### Crystals of space group Pm-3n: densities of states near the Fermi level

For 6 crystals of space group Pm-3n we have calculated the densities of states near the Fermi level with PBE, using GPAW, and the results are collected in the following table. Before these calculations were made, the structures were relaxed with r2SCAN, a different method. One column stands apart: the mean atomic mass is fixed by the formula and is not a result of the calculations.

```
crystal  mean atomic mass (u)  DOS within 0.2 eV of the Fermi level (states/eV per atom)
V3Ga                    55.64                                                       1.88
V3Si                    45.23                                                       1.52
V3Ge                    56.36                                                       1.49
V3Sn                    67.88                                                       1.49
V3Pb                    90.01                                                       1.38
Nb3Ir                  117.73                                                       0.66
```

Crystals with a higher mean atomic mass tend to have a lower density of states near the Fermi level, though the rule is not without exceptions. One departure from the rule is found in V3Ga, whose mean atomic mass of 55.64 u is higher than the 45.23 u of V3Si, while its density of states near the Fermi level of 1.88 states/eV per atom is higher than the 1.52 states/eV per atom of V3Si. Of all the crystals in the table, V3Ga has the highest density of states near the Fermi level, 1.88 states/eV per atom, and Nb3Ir the lowest, 0.66 states/eV per atom.